# Computed mean nearest-neighbour distance and band gap of films with (010) faces that contain cadmium

This table gives calculated values of the mean nearest-neighbour distance and band gap for 12 films with (010) faces that contain cadmium. The calculations used PBE and were carried out in Quantum ESPRESSO.

| crystal | crystal structure | film | mean nearest-neighbour distance (Å) | band gap (eV) |
|---|---|---|---|---|
| Cd4Se3S(010) | Cm | 6.5 Å | 2.58 | 1.748 |
| Cd5Te3Se2(010) | Cm | 6.9 Å | 2.70 | 1.421 |
| Cd5HgS6(010) | Cm | 12.6 Å | 2.52 | 1.208 |
| ZnCdO2(010) | Cm | 3.4 Å | 1.93 | 1.445 |
| ZnCd2Se2S(010) | Cm | 4.2 Å | 2.40 | 2.074 |
| ZnCdHgTe3(010) | Cm | 4.6 Å | 2.68 | 1.712 |
| Zn2Cd3Se3S2(010) | Cm | 8.3 Å | 2.43 | 1.627 |
| Ba3Cd2As4(010) | C2/m | 4.7 Å | 2.80 | 0.365 |
| Ca4CdAgSi2(010) | – | 8 Å, Cd at the surface | 2.85 | 0.000 |
| Cd4Te3Se(010) | Cm | 9.2 Å | 2.74 | 1.471 |
| Zn2CdSe2S(010) | Cm | 6.1 Å | 2.39 | 1.805 |
| CaZnCd(010) | Ima2 | 16.0 Å | 2.85 | 0.000 |

Crystals with a larger mean nearest-neighbour distance generally have a smaller band gap, although the relation is not strict. A counterexample is provided by Cd4Se3S(010) and ZnCdO2(010). With a mean nearest-neighbour distance of 2.58 Å, Cd4Se3S(010) exceeds the 1.93 Å of ZnCdO2(010) in this respect, yet its band gap is larger: 1.748 eV, as opposed to 1.445 eV for ZnCdO2(010).